# Table of density and mean nearest-neighbour distance for crystals that contain nitrogen

Here we list density and mean nearest-neighbour distance for 6 crystals that contain nitrogen. The calculations used LAK and were run in VASP. Mean atomic mass comes from the chemical formula, not from the calculations.

| crystal | mean atomic mass (u) | density (g/cm³) | mean nearest-neighbour distance (Å) |
|---|---|---|---|
| InBN2 (P-4m2) | 38 | 6.19 | 1.80 |
| Sc2AlN3 (C2/m) | 26 | 4.15 | 2.16 |
| TaNbN2 (P-6m2) | 75 | 11.15 | 2.25 |
| Ta3CN2 (R32) | 97 | 14.30 | 2.26 |
| NbN (I4_1md) | 53 | 7.77 | 2.26 |
| HfTa2N3 (P-6m2) | 97 | 14.12 | 2.26 |

As a rule of thumb, a larger mean nearest-neighbour distance comes with a higher mean atomic mass in this table. Some crystals do not follow it. One exception is Sc2AlN3. It has a larger mean nearest-neighbour distance than InBN2 (2.16 Å against 1.80 Å), but its mean atomic mass is lower (26 u against 38 u).